Values of volume per atom and density for 6 crystals that contain carbon follow. They were calculated with PBEsol in GPAW 26.7.0. The formula alone gives the mean atomic mass. It is not a calculated result.

```
crystal	mean atomic mass (u)	volume per atom (Å³)	density (g/cm³)
GePb2C (Pm)	124.76	21.617	9.6
TiNb3Al2C2 (P3m1)	50.57	14.119	5.9
Ti2TaSiC4 (P3m1)	44.10	12.494	5.9
Na4Au2CS (Amm2)	66.25	19.405	5.7
Si5GeSnC5 (P3m1)	32.65	12.606	4.3
Si5SnC2 (Cm)	35.39	15.095	3.9
```

On the whole, the volume per atom is larger where the mean atomic mass is higher. The trend does not hold for TiNb3Al2C2 and Si5SnC2. TiNb3Al2C2 has the higher mean atomic mass, 50.57 u against 35.39 u, but its volume per atom is smaller, 14.119 Å³ against 15.095 Å³. Some of these crystals exist only on paper, and calculations of this kind do not show which can be made.